**Computed band gap, effective electron mass and effective hole mass for crystals of three elements**

This table gives calculated values, not measured ones: the band gap, effective electron mass and effective hole mass of 12 crystals of three elements, obtained with PBE in GPAW. The crystal structures come from a prior relaxation with PBEsol. The band gaps from PBE tend to be smaller than the measured gaps.

| crystal | structure | band gap (eV) | electron mass (mₑ) | hole mass (mₑ) |
|---|---|---|---|---|
| MgPbSe2 | R-3m | 0.708 | 0.25 | 0.26 |
| ZnCd6S7 | Cm | 1.238 | 0.13 | 0.31 |
| Sc5AlN6 | P-6m2 | 0.790 | 0.45 | 0.37 |
| TlBiI4 | Cmmm | 0.810 | 0.30 | 0.41 |
| Mg2PBr | P-6m2 | 0.741 | 0.31 | 0.61 |
| MgZn3O4 | P3m1 | 1.218 | 0.21 | 0.66 |
| RbBiTe2 | P6_3/mmc | 1.050 | 0.15 | 1.16 |
| HfSi5N8 | Pm | 2.976 | 0.94 | 1.20 |
| Li2AuCl3 | P-3m1 | 1.504 | 0.48 | 1.22 |
| Li2SiN2 | I4/mmm | 1.030 | 0.44 | 1.24 |
| PbTe2O6 | P2_1/c | 1.769 | 2.67 | 2.07 |
| NaH2N | Fddd | 1.997 | 0.44 | 2.25 |

NaH2N has the largest effective hole mass in the table, at 2.25 mₑ, and MgPbSe2 the smallest, at 0.26 mₑ. In general, the band gap rises with the effective hole mass, although not in every case. Counter to this tendency, the band gap of Mg2PBr (0.741 eV) is smaller than that of ZnCd6S7 (1.238 eV), even though the effective hole mass of Mg2PBr is larger (0.61 mₑ vs 0.31 mₑ). Another exception involves Li2SiN2 and MgZn3O4. The effective hole mass of Li2SiN2 is larger than that of MgZn3O4, at 1.24 mₑ versus 0.66 mₑ, but its band gap of 1.030 eV is smaller than the 1.218 eV of MgZn3O4. HfSi5N8 and Li2AuCl3 have nearly the same effective hole mass (1.20 mₑ and 1.22 mₑ) but clearly different values of the band gap (2.976 eV and 1.504 eV).